Calculated transverse speed of sound, longitudinal speed of sound and density of crystals of space group R3

We ran r2SCAN calculations in the unnamed plane-wave code on 10 crystals of space group R3 and collected their transverse speed of sound, longitudinal speed of sound and density in the table below.

```
crystal	transverse speed of sound (km/s)	longitudinal speed of sound (km/s)	density (g/cm³)
ScGa5N6	4.0	7.4	5.581
Y3AlO6	3.8	7.0	5.130
ScAl2InO6	4.6	8.1	5.157
Ga3InO6	3.6	7.0	6.740
ScAlGa2O6	4.4	8.3	5.207
LuAl3O6	4.3	7.7	6.143
LuScAlBiO6	3.1	5.9	7.547
PdPt3Te5Se3	1.7	3.7	9.524
Ir4SiGe3	2.1	4.6	14.817
LaScFeBiO6	3.0	5.5	6.994
```

There is a rough trend in the table: a higher density mostly comes with a lower transverse speed of sound. An exception to watch for is ScAlGa2O6. Its density of 5.207 g/cm³ is above the 5.130 g/cm³ of Y3AlO6, and still its transverse speed of sound (4.4 km/s) is higher than that of Y3AlO6 (3.8 km/s). Averaged over the 7 crystals that contain oxygen, the density is 6.131 g/cm³, compared with 9.974 g/cm³ for the remaining ones. Of all the entries, Ir4SiGe3 has the highest density, at 14.817 g/cm³, and Y3AlO6 has the lowest, at 5.130 g/cm³.